### Crystals that contain indium: band gaps

The band gaps of 13 crystals that contain indium were calculated with rSCAN. The program was VASP. The results are in the table. All structures were first relaxed. This was done with PBEsol. The mean atomic mass does not come from the calculations. It is found from the formula alone.

```
crystal     structure  mean atomic mass (u)  band gap (eV)
AlIn2Sb2P        P3m1                    89           0.00
In3TlN4          P3m1                    76           0.00
GaIn             C2/m                    92           0.00
GaInN2          P-4m2                    53           0.69
Sc2InN3          Immm                    41           1.54
YSc2InN4        I-4m2                    44           1.15
AlIn3As4         Pmmm                    84           0.00
AlInP2            R3m                    51           1.68
Zn2In2CdO6        R3m                    52           0.80
ScGa3In2N6         Cm                    47           1.56
InTlTe2        I4/mcm                   144           0.45
La2ScInO6      P4/mmm                    53           2.31
ScInO3            R3c                    42           3.46
```

As a rule, the band gap is smaller in the crystals whose mean atomic mass is higher. The rule is not strict. The trend has exceptions. One is La2ScInO6. Its mean atomic mass is 53 u, above the 44 u of YSc2InN4. But its band gap, 2.31 eV, is larger than the 1.15 eV of YSc2InN4. Take the 5 crystals that contain scandium. Their band gap is 2.00 eV on average. The remaining crystals average 0.45 eV.